Listed here are 7 crystals with the cubic Laves structure with their densities of states near the Fermi level. The values were calculated with LDA, using FLEUR. Before these calculations, the structures were relaxed with r2SCAN. The column of mean atomic mass is fixed by the formula of each crystal and is not a computed result.

| crystal | mean atomic mass (u) | DOS within 0.2 eV of the Fermi level (states/eV per atom) |
|---|---|---|
| SrPd2 | 100.15 | 0.5 |
| HfV2 | 93.46 | 2.2 |
| CaGa2 | 59.84 | 0.5 |
| CaPt2 | 143.41 | 0.7 |
| NaAu2 | 138.98 | 0.2 |
| HfTa2 | 180.13 | 2.2 |
| HfNb2 | 121.43 | 1.9 |

The values give no sign of a systematic link between the density of states near the Fermi level and the mean atomic mass. A mean density of states near the Fermi level of 2.1 states/eV per atom is found for the 3 crystals that contain hafnium, and one of 0.5 states/eV per atom for the remainder. For HfV2 2.2 states/eV per atom, HfNb2 1.9 states/eV per atom, HfTa2 2.2 states/eV per atom, where one element moves down its group, the density of states near the Fermi level shows no consistent trend.